Below are Young's modulus, minimum direct gap, transverse speed of sound and longitudinal speed of sound of 6 crystals of space group Pnma, calculated with PBEsol using VASP 6.6.1.

| crystal | Young's modulus (GPa) | minimum direct gap (eV) | transverse speed of sound (km/s) | longitudinal speed of sound (km/s) |
|---|---|---|---|---|
| BaH2 | 42.8 | 3.16 | 2.0 | 3.511 |
| LiClO3 | 26.0 | 4.83 | 2.0 | 3.596 |
| SrH2 | 64.4 | 3.65 | 2.7 | 4.666 |
| Li2S | 63.5 | 3.96 | 3.7 | 6.529 |
| CaH2 | 85.2 | 3.57 | 4.1 | 6.892 |
| ZnSiO3 | 372.0 | 3.73 | 5.1 | 9.025 |

As a rule, the entries with a higher transverse speed of sound are also those with a higher longitudinal speed of sound. Longitudinal speed of sound ranges from 3.511 km/s for BaH2 up to 9.025 km/s for ZnSiO3.